For 10 crystals of space group P3m1 I ran SevenNet-0 calculations in SevenNet. The table gives the resulting longitudinal speed of sound, elastic constant C44, elastic constant C12 and Young's modulus.

| crystal | longitudinal speed of sound (km/s) | C44 (GPa) | C12 (GPa) | Young's modulus (GPa) |
|---|---|---|---|---|
| Hg6TeSe5 | 2.6 | 7.59 | 37.1 | 21.96 |
| Zn2Cd2TeSe3 | 3.5 | 12.01 | 37.1 | 38.52 |
| Cd6TeSeS4 | 3.6 | 11.63 | 38.0 | 36.50 |
| HfTiSO | 4.4 | 30.72 | 37.5 | 121.90 |
| Al6NiCuPt2 | 4.9 | 27.96 | 116.0 | 93.58 |
| ZrWC | 5.5 | 64.80 | 177.2 | 184.43 |
| YAlN2 | 6.3 | 22.78 | 79.6 | 84.80 |
| Mg4Zn3NiO8 | 6.4 | 39.03 | 100.3 | 103.79 |
| Ti2Si3C5 | 9.1 | 31.18 | 148.4 | 164.05 |
| Si7GeC8 | 10.1 | 104.70 | 142.7 | 300.04 |

Si7GeC8 has the highest Young's modulus in the table, 300.04 GPa. Hg6TeSe5 has the lowest, 21.96 GPa. Where the elastic constant C44 is higher, the Young's modulus is mostly higher as well. Compare Mg4Zn3NiO8 and HfTiSO. The elastic constant C44 of Mg4Zn3NiO8 is higher (39.03 GPa against 30.72 GPa), but its Young's modulus, 103.79 GPa, is lower than that of HfTiSO, 121.90 GPa. Averaged over the 3 crystals that contain carbon, the Young's modulus is 216.17 GPa. For the others it is 71.58 GPa.

These results say nothing about whether each crystal can actually be made, and some have never left paper.